# Table of mean nearest-neighbour distance and density: crystals that contain molybdenum

Calculated values of mean nearest-neighbour distance and density follow for 15 crystals that contain molybdenum. Method: PBE. Program: VASP. Mean atomic mass is taken from the formula rather than calculated.

| crystal | mean nearest-neighbour distance (Å) | density (g/cm³) | mean atomic mass (u) |
|---|---|---|---|
| HfTiMo2Si4 (Pmm2) | 2.59 | 7.014 | 66 |
| NbMo2Si6 (C2/m) | 2.64 | 5.982 | 50 |
| NbNiWMo (F-43m) | 2.71 | 11.690 | 108 |
| TaMo5 (Cmmm) | 2.74 | 11.316 | 110 |
| WMoO4 (P2/c) | 2.00 | 8.554 | 57 |
| TaWMo2N4 (Pmm2) | 2.18 | 12.185 | 77 |
| W5Mo2 (I4/mmm) | 2.75 | 16.415 | 159 |
| HfWMo2N4 (C2/m) | 2.20 | 11.986 | 76 |
| TiMoPb2O6 (Fm-3m) | 2.16 | 8.494 | 65 |
| Nb2NiWMo4 (P4/nmm) | 2.72 | 10.642 | 102 |
| Ba2CaMoO6 (Fm-3m) | 2.18 | 5.567 | 51 |
| MoSeO2 (P4/mmm) | 2.06 | 4.695 | 52 |
| NbMo3 (Fm-3m) | 2.77 | 9.709 | 95 |
| WMo2C3 (P-6m2) | 2.20 | 10.891 | 69 |
| WMoO6 (R-3m) | 1.91 | 5.568 | 47 |

- The tendency is for the mean atomic mass to be higher in crystals whose mean nearest-neighbour distance is larger.
- NbMo2Si6 and TaWMo2N4 are an exception. The mean nearest-neighbour distance of NbMo2Si6, 2.64 Å, exceeds that of TaWMo2N4, 2.18 Å, yet the mean atomic mass of NbMo2Si6 is lower: 50 u against 77 u.
- For W5Mo2 and NbMo3 the mean nearest-neighbour distance is nearly equal, 2.75 Å against 2.77 Å, whilst the mean atomic mass is 159 u against 95 u.
- Of the crystals listed, NbMo3 has the largest mean nearest-neighbour distance (2.77 Å). The smallest belongs to WMoO6 (1.91 Å).